**Calculated electron affinity, ionisation energy and minimum direct gap for films with (100) faces that contain oxygen**

Calculations with HSEsol in VASP were carried out for 11 films with (100) faces that contain oxygen, and the resulting electron affinity, ionisation energy and minimum direct gap are collected in the table. The structures used were not relaxed with the present method but had been relaxed earlier with PBEsol.

<table>
<tr><th>crystal</th><th>crystal structure</th><th>film</th><th>electron affinity (eV)</th><th>ionisation energy (eV)</th><th>minimum direct gap (eV)</th></tr>
<tr><td>SiO2(100)</td><td>rutile</td><td>14.7 Å</td><td>3.5</td><td>9.99</td><td>6.5</td></tr>
<tr><td>Al2O3(100)</td><td>C2/m</td><td>11.5 Å</td><td>2.1</td><td>8.28</td><td>6.3</td></tr>
<tr><td>HfTiO4(100)</td><td>C2</td><td>4.9 Å</td><td>3.7</td><td>9.19</td><td>5.6</td></tr>
<tr><td>HfO2(100)</td><td>–</td><td>7 Å, O at the surface</td><td>1.7</td><td>6.95</td><td>5.4</td></tr>
<tr><td>SiGeO4(100)</td><td>P-42_1m</td><td>4.3 Å</td><td>5.0</td><td>10.01</td><td>5.0</td></tr>
<tr><td>TiO2(100)</td><td>P4_2/mnm</td><td>4.6 Å</td><td>4.3</td><td>9.17</td><td>4.9</td></tr>
<tr><td>ZrTiO4(100)</td><td>I-4m2</td><td>5.8 Å</td><td>3.6</td><td>7.74</td><td>4.4</td></tr>
<tr><td>ZrO2(100)</td><td>P4_2/nmc</td><td>5.4 Å</td><td>1.7</td><td>5.73</td><td>4.1</td></tr>
<tr><td>TiGeO4(100)</td><td>Pmn2_1</td><td>8.7 Å</td><td>3.8</td><td>7.68</td><td>3.8</td></tr>
<tr><td>BaZnSO(100)</td><td>Cmcm</td><td>3.9 Å</td><td>1.9</td><td>5.65</td><td>3.8</td></tr>
<tr><td>CuAgO(100)</td><td>P4_322</td><td>4.4 Å</td><td>4.9</td><td>6.24</td><td>1.4</td></tr>
</table>

Minimum direct gap and ionisation energy follow each other loosely: the crystals with a larger minimum direct gap are mostly those with a higher ionisation energy. A counterexample is given by Al2O3(100) and SiGeO4(100). Although Al2O3(100) has the larger minimum direct gap (6.3 eV against 5.0 eV), a lower ionisation energy is obtained for it (8.28 eV against 10.01 eV). Of all entries, SiO2(100) has the largest minimum direct gap, at 6.5 eV, while CuAgO(100) has the smallest minimum direct gap, at 1.4 eV.